Maximum shift of a host atom, defect formation energy and outward shift of the neighbours computed for point defects in crystals that contain tantalum

This table holds maximum shift of a host atom, defect formation energy and outward shift of the neighbours for 9 point defects in crystals that contain tantalum, each obtained from PET-MAD-S 1.6 calculations run in UPET.

| crystal | crystal structure | defect | max. shift of a host atom (Å) | defect formation energy (eV) | mean outward shift of neighbours (Å) |
|---|---|---|---|---|---|
| HfTaC2 | P-6m2 | C vacancy (next to 2 Hf and 3 Ta), cell of 31 atoms | 0.030 | 2.692 | 0.028 |
| Ti4TaNbRu6 | I4mm | Ta-on-Ru antisite (next to 2 Nb and 6 Ti), cell of 24 atoms | 0.038 | 1.337 | -0.004 |
| TaNbAl6 | C2/m | Al vacancy (next to 8 Al, 2 Nb and 2 Ta), cell of 23 atoms | 0.075 | 1.997 | -0.025 |
| Zr2TaGe2 | P4/mbm | Ge-on-Zr antisite, cell of 40 atoms | 0.085 | 3.442 | 0.029 |
| TaGe2 | P6_222 | Ta-on-Ge antisite, cell of 27 atoms | 0.131 | 1.586 | 0.015 |
| Ta2N | P-31m | Ta vacancy, cell of 26 atoms | 0.145 | 0.912 | 0.073 |
| Ta2Nb3N5 | P-6m2 | Nb vacancy (site 1 of 2), cell of 39 atoms | 0.157 | 2.624 | 0.082 |
| LiTa2S4 | – | S vacancy (6-fold site), sheet, cell of 27 atoms | 0.165 | 4.392 | 0.100 |
| BaTaS3 | P6_3/mmc | S vacancy, cell of 29 atoms | 0.264 | 3.059 | 0.238 |

The S vacancy in BaTaS3 has the largest maximum shift of a host atom in the table, 0.264 Å, and the C vacancy in HfTaC2 the smallest, 0.030 Å. The outward shift of the neighbours and the maximum shift of a host atom tend to increase together across the table. The trend breaks for the C vacancy in HfTaC2 and the Al vacancy in TaNbAl6. Although the outward shift of the neighbours of the C vacancy in HfTaC2 is larger, at 0.028 Å against -0.025 Å, its maximum shift of a host atom of 0.030 Å is smaller than the 0.075 Å of the Al vacancy in TaNbAl6.